Calculations with LDA in CP2K supply the lattice parameter b, volume per atom and density of 10 crystals of space group P1 that contain selenium, which the following table sets side by side. The mean atomic mass does not come from the calculations. It follows directly from the chemical formula.

```
crystal         b (Å)  volume per atom (Å³)  mean atomic mass (u)  density (g/cm³)
Te5Se           7.169                30.570                119.50             6.49
Ga2In6Te6SeS    8.364                26.169                106.56             6.76
Si2Se3S         5.757                25.587                 54.19             3.52
Al3Ga5Te2Se2S4  6.834                24.863                 60.68             4.05
AlGa3TeSeS2     6.793                24.750                 63.36             4.25
TeSe5           6.599                24.589                 87.08             5.88
Ga2CuAgTe2SeS   5.867                24.099                 84.64             5.83
InAgTeSe        7.010                23.508                107.32             7.58
GaAg2BSe3S      5.769                19.963                 70.66             5.88
GaAg2BSeS3      5.625                18.453                 58.93             5.30
```

No crystal here has a lattice parameter b above that of Ga2In6Te6SeS, 8.364 Å, and none falls below that of GaAg2BSeS3, 5.625 Å. Where the lattice parameter b is larger, the mean atomic mass tends to be higher too. The trend does not hold for Al3Ga5Te2Se2S4 and Ga2CuAgTe2SeS. The lattice parameter b of Al3Ga5Te2Se2S4 (6.834 Å) exceeds that of Ga2CuAgTe2SeS (5.867 Å), while the mean atomic mass of Al3Ga5Te2Se2S4 (60.68 u) is lower than the 84.64 u of Ga2CuAgTe2SeS. Split the table in two: 7 crystals contain tellurium and average a lattice parameter b of 6.948 Å, and the remaining ones average 5.717 Å.